# Change in volume per atom and distance to the site's neighbours across a set of point defects in crystals that contain sulfur

The table lists change in volume per atom and distance to the site's neighbours for 12 point defects in crystals that contain sulfur, all calculated with PBEsol in the unnamed plane-wave code.

```
crystal	crystal structure	defect	change in volume (%)	mean distance to neighbours (Å)
ZnS	P6_3mc	Sc-doped, cell of 32 atoms	1.86	2.4556
BeS	zinc blende	Bi-doped, cell of 54 atoms	2.14	2.3814
KLuS2	C2/m	11.1% Hf, −1.5% biaxial strain in the (10-10) plane	-0.99	2.5802
Cu3PS4	Pmn2_1	6.25% Sb	2.40	2.4738
Zn2SeS	R3m	Al-doped, cell of 28 atoms	1.86	2.3501
Zn3CdSeS3	Cm	16.7% P	-0.03	2.4110
Pb2SeS	P4/mmm	10% I	1.65	3.2113
PtS	P4_2/m	6.25% Bi	2.63	2.6559
ZrSiS	P4/nmm	25% Ga	0.95	2.6692
CuInS2	I-42d	Cl-doped, cell of 32 atoms	2.04	2.6975
Ag2HgSnSe2S2	C2	12.5% Au	-0.54	2.6239
HgS	zinc blende	Si-doped, cell of 54 atoms	0.03	2.1839
```

In this table the distance to the site's neighbours and the change in volume per atom show no clear relation.